## Calculated values of density of states near the Fermi level, change in volume per atom and distance to the site's neighbours for silver-doped crystals

The following table contains the calculated density of states near the Fermi level, change in volume per atom and distance to the site's neighbours for 12 silver-doped crystals. All values were obtained with PBEsol in VASP 6.6.1.

```
crystal	crystal structure	defect	DOS within 0.4 eV of the Fermi level (states/eV per atom)	change in volume (%)	mean distance to neighbours (Å)
Mg	hcp	Ag-doped, cell of 36 atoms	0.4	-1.6	3.09
Na2HgSn	F-43m	Ag-doped, cell of 32 atoms	0.2	-1.2	3.05
Mg16ScAl12	I-43m	Ag-doped, cell of 29 atoms	0.4	-0.8	3.25
LaInAu	P-62m	Ag-doped, cell of 27 atoms	0.6	0.1	2.98
PdIr2W	P-6m2	Ag-doped, +0.75% biaxial strain in the (0001) plane, cell of 36 atoms	0.7	0.2	2.80
SrAuSi3	I4mm	Ag-doped, cell of 25 atoms	0.3	0.2	2.53
Li2InNi	F-43m	Ag-doped, cell of 32 atoms	0.5	0.3	2.65
MgAuPd6	P4/mmm	Ag-doped, cell of 32 atoms	0.8	0.5	2.79
Al2Pt	I4/mmm	Ag-doped, +1% biaxial strain in the (001) plane, cell of 24 atoms	0.4	0.6	2.64
Co2CuS4	spinel	Ag-doped, cell of 28 atoms	0.5	2.2	2.36
CsCoCl3	P6_3/mmc	Ag-doped, cell of 30 atoms	0.7	2.5	2.64
MnB2	P6/mmm	Ag-doped, cell of 24 atoms	0.4	5.0	2.35
```

The largest distance to the site's neighbours in the set belonged to Ag-doped Mg16ScAl12, at 3.25 Å, while Ag-doped MnB2 had the smallest distance to the site's neighbours, at 2.35 Å. When the crystals were compared pairwise, the one with the larger change in volume per atom usually had the smaller distance to the site's neighbours.

The trend was broken by Ag-doped MgAuPd6 and Ag-doped SrAuSi3: although the change in volume per atom was larger for Ag-doped MgAuPd6 (0.5 %) than for Ag-doped SrAuSi3 (0.2 %), the distance to the site's neighbours of Ag-doped MgAuPd6 was larger, at 2.79 Å against 2.53 Å. Averaged over the 3 crystals that contain magnesium, the distance to the site's neighbours was 3.04 Å, whereas the average over the rest was 2.67 Å.